Below are SCAN values of band gaps for 9 crystals that contain indium, obtained with GPAW 26.7.0. All crystal structures had been relaxed with r2SCAN prior to these calculations. Mean atomic masses are taken from the formulas rather than computed.

| crystal | structure | band gap (eV) | mean atomic mass (u) |
|---|---|---|---|
| GaInAg2S4 | I-42m | 0.8 | 66.07 |
| ScInAg2S4 | P2/m | 1.3 | 62.97 |
| InSe | I4/mcm | 0.2 | 96.90 |
| Li2GaInS4 | I-4 | 3.0 | 40.83 |
| GaInAu2S4 | I-42m | 0.0 | 88.34 |
| MgIn3 | Cu3Au type | 0.0 | 92.19 |
| In4Sb3P | Pmm2 | 0.0 | 106.94 |
| SrIn2As2 | P6_3/mmc | 0.0 | 93.42 |
| GaInS2 | I222 | 0.4 | 62.17 |

Averaged over the 5 crystals that contain sulfur, the band gap is 1.1 eV. The remaining crystals average 0.1 eV. A higher mean atomic mass tends to go with a smaller band gap. Compared with GaInAu2S4, InSe has a higher mean atomic mass, 96.90 u against 88.34 u, but a larger band gap, 0.2 eV against 0.0 eV.